# Table of electron affinity and band gap for films that contain titanium

The table lists electron affinity and band gap for 11 films that contain titanium, calculated with r2SCAN+rVV10 in the unnamed plane-wave code.

```
crystal             crystal structure    film  electron affinity (eV)  band gap (eV)
MgTiO3(0001)                      R-3   4.6 Å                     1.3            3.9
KLaTi2O6(100)                   I-42m   5.5 Å                     1.8            3.5
HfTiO4(100)                      C2/m   5.1 Å                     3.0            3.2
ZrTiO4(100)                      Pmma   7.8 Å                     4.1            2.8
KLaTiO4(100)                   P4/nmm   5.7 Å                     1.7            2.8
Ti3Pb2O8(110)                    C2/m  16.0 Å                     3.1            2.3
TiO2(110)                      rutile  16.2 Å                     5.6            2.0
TiGeO4(100)                      Cmmm  12.8 Å                     6.0            2.0
Cs2TiBr3Cl3(11-20)                R3m  14.8 Å                     4.8            1.9
ZrTi3O8(010)                     Cmmm  10.0 Å                     5.5            1.9
TiNiGe(110)              half-Heusler  11.9 Å                     4.1            0.3
```

There is a tendency for the band gap to be smaller in crystals whose electron affinity is larger. TiO2(110) and TiNiGe(110) go against this. The electron affinity is 5.6 eV for TiO2(110) and 4.1 eV for TiNiGe(110), while the band gap is 2.0 eV for TiO2(110) and 0.3 eV for TiNiGe(110), so TiO2(110) has the larger band gap despite its larger electron affinity. The largest electron affinity in the table belongs to TiGeO4(100), at 6.0 eV. At the other end is MgTiO3(0001), with 1.3 eV.